For 10 point defects in crystals that contain arsenic, we compute the outward shift of the neighbours, maximum shift of a host atom and maximum gap near the Fermi level with r2SCAN, using the unnamed plane-wave code, and collect the results in the table below.

| crystal | crystal structure | defect | mean outward shift of neighbours (Å) | max. shift of a host atom (Å) | max. gap near the Fermi level (eV) |
|---|---|---|---|---|---|
| Al2Ga4As3P3 | P1 | Ga-on-Al antisite (next to 1 As and 3 P), cell of 36 atoms | 0.00 | 0.00 | 1.71 |
| AlGaBAs3 | P3m1 | Al-on-Ga antisite, cell of 24 atoms | 0.00 | 0.00 | 0.59 |
| GaInAsP | Pmm2 | P-on-As antisite, cell of 32 atoms | −0.06 | 0.06 | 0.76 |
| Al3Ga4As7 | R3m | Ga-on-As antisite (site 6 of 7), cell of 56 atoms | 0.05 | 0.09 | 0.44 |
| Ga2AsP | Pm | Ga vacancy (site 6 of 6), cell of 23 atoms | −0.06 | 0.11 | 1.31 |
| GaInAs2 | Amm2 | Ga-on-In antisite (site 3 of 3), cell of 32 atoms | −0.13 | 0.15 | 0.29 |
| Al2SbAs | P3m1 | As-on-Sb antisite (site 3 of 3), cell of 48 atoms | −0.13 | 0.18 | 0.93 |
| In4SbAsP2 | Pmm2 | P-on-In antisite (next to 1 As, 2 P and 1 Sb), cell of 32 atoms | −0.11 | 0.22 | 0.40 |
| AlGaSbAs | R3m | Ga vacancy, +0.8% biaxial strain in the (0001) plane, cell of 27 atoms | −0.27 | 0.35 | 0.40 |
| AlIn5SbAs3P2 | P1 | P vacancy (next to 4 In), cell of 35 atoms | −0.25 | 0.68 | 0.34 |

As a rule, the table shows a smaller outward shift of the neighbours for crystals whose maximum shift of a host atom is larger. Compared with the Ga-on-Al antisite in Al2Ga4As3P3, the Ga-on-As antisite in Al3Ga4As7 goes against the trend. It has a larger maximum shift of a host atom, 0.09 Å instead of 0.00 Å, and still its outward shift of the neighbours of 0.05 Å is larger than the 0.00 Å of the Ga-on-Al antisite in Al2Ga4As3P3. Averaged over the 4 crystals that contain antimony, the maximum shift of a host atom is 0.36 Å. For the remaining crystals, the mean is 0.07 Å.